# Lattice parameter b, mean nearest-neighbour distance and lattice parameter c of crystals of space group Pmmn that contain nickel

Below are lattice parameter b, mean nearest-neighbour distance and lattice parameter c of 6 crystals of space group Pmmn that contain nickel. They come from EAM calculations run in LAMMPS.

| crystal | b (Å) | mean nearest-neighbour distance (Å) | c (Å) |
|---|---|---|---|
| NiPd | 3.613 | 2.5698 | 5.441 |
| FeNi3 | 4.865 | 2.4322 | 4.292 |
| FeNi | 3.610 | 2.4836 | 5.001 |
| AlNi | 3.656 | 2.4289 | 5.014 |
| TaNi3 | 5.083 | 2.4778 | 4.493 |
| NiPt | 3.657 | 2.5101 | 5.282 |

Of all entries, NiPd has the largest lattice parameter c (5.441 Å). FeNi3 has the smallest (4.292 Å). Where the lattice parameter c is larger, the mean nearest-neighbour distance is usually larger too. The tendency does not hold for AlNi and TaNi3. AlNi has a larger lattice parameter c (5.014 Å vs. 4.493 Å). Its mean nearest-neighbour distance is nonetheless smaller (2.4289 Å vs. 2.4778 Å).